**Calculated maximum gap near the Fermi level, distance to the site's neighbours and change in volume per atom of point defects in crystals that contain selenium**

For 17 point defects in crystals that contain selenium I computed the maximum gap near the Fermi level, distance to the site's neighbours and change in volume per atom with PBE+D3(BJ) in VASP. The table gives the results.

| crystal | crystal structure | defect | max. gap near the Fermi level (eV) | mean distance to neighbours (Å) | change in volume (%) |
|---|---|---|---|---|---|
| SnSeS | P3m1 | Br-doped, cell of 27 atoms | 0.77 | 2.90 | 2.331 |
| Se | P3_121 | 3.7% Br | 0.23 | 2.69 | 0.811 |
| W2TeSe3 | P3m1 | 8.33% Sb | 0.59 | 2.75 | 0.671 |
| GaSe | R3m | Hg-doped, cell of 28 atoms | 0.46 | 2.66 | 0.200 |
| ZrHfSe2S2 | Pm | Br-doped, cell of 24 atoms | 0.60 | 2.80 | 0.134 |
| HfSnSeS3 | P3m1 | Zr-doped, cell of 24 atoms | 0.41 | 2.62 | 0.083 |
| ZrSn2Se2S4 | P3m1 | Hf-doped, cell of 36 atoms | 0.49 | 2.61 | -0.030 |
| HfSnSe3S | P3m1 | 8.33% Br | 0.35 | 2.80 | -0.108 |
| W4Se7S | P3m1 | Br-doped, cell of 36 atoms | 0.55 | 2.63 | -0.285 |
| Mo4SeS7 | Pm | Re-doped, cell of 24 atoms | 0.61 | 2.39 | -0.651 |
| W4Se5S3 | P3m1 | 6.67% Cl | 0.30 | 2.49 | -0.677 |
| MoTeSe | P6_3mc | S-doped, cell of 24 atoms | 0.53 | 2.41 | -0.782 |
| Sb2Te2Se | R3m | Mg-doped, cell of 35 atoms | 0.24 | 2.88 | -0.989 |
| WMoTe2Se2 | Imm2 | 12.5% P | 0.23 | 2.41 | -1.334 |
| Mo2TeSe3 | Pmm2 | 8.33% As | 0.30 | 2.54 | -1.518 |
| Ga3InSe3S | P3m1 | Si-doped, cell of 32 atoms | 0.77 | 2.38 | -1.911 |
| GaInTeSe | R3m | As-doped, −2.4% biaxial strain in the (0001) plane, cell of 28 atoms | 0.47 | 2.60 | -2.358 |

Across these crystals, the change in volume per atom shows no clear dependence on the maximum gap near the Fermi level. Averaged over the 9 crystals that contain sulfur, the maximum gap near the Fermi level is 0.54 eV, against 0.38 eV for the rest.